## Calculated volumes per atom for a set of crystals of two elements

The following table reports calculated values of the volumes per atom for 18 crystals of two elements, obtained at the BLYP level in VASP 6.6.1. Mean atomic masses are included for reference and follow from the formulas rather than from any calculation.

| crystal | mean atomic mass (u) | volume per atom (Å³) |
|---|---|---|
| KBr (rock salt) | 59.5 | 39.7 |
| NaI (rock salt) | 74.9 | 37.0 |
| AlCl (rock salt) | 31.2 | 31.6 |
| MgS (zinc blende) | 28.2 | 23.7 |
| PtSe (WC type) | 137.0 | 20.8 |
| ScAl (CsCl type) | 36.0 | 19.9 |
| TaF3 (ReO3 type) | 59.5 | 18.1 |
| LiCl (rock salt) | 21.2 | 17.8 |
| NbCu (rock salt) | 78.2 | 17.6 |
| TiAl (WC type) | 37.4 | 17.2 |
| TiAl (CsCl type) | 37.4 | 16.7 |
| PbO2 (rutile) | 79.7 | 15.5 |
| TaSi2 (P6_422) | 79.0 | 15.4 |
| TiSi2 (Fddd) | 34.7 | 15.0 |
| MnF2 (rutile) | 31.0 | 13.9 |
| MgC2 (P4_2/mnm) | 16.1 | 13.3 |
| CuO (C2/c) | 39.8 | 11.7 |
| TaN (NiAs type) | 97.5 | 11.3 |

No consistent connection between the mean atomic mass and the volume per atom emerges from these data.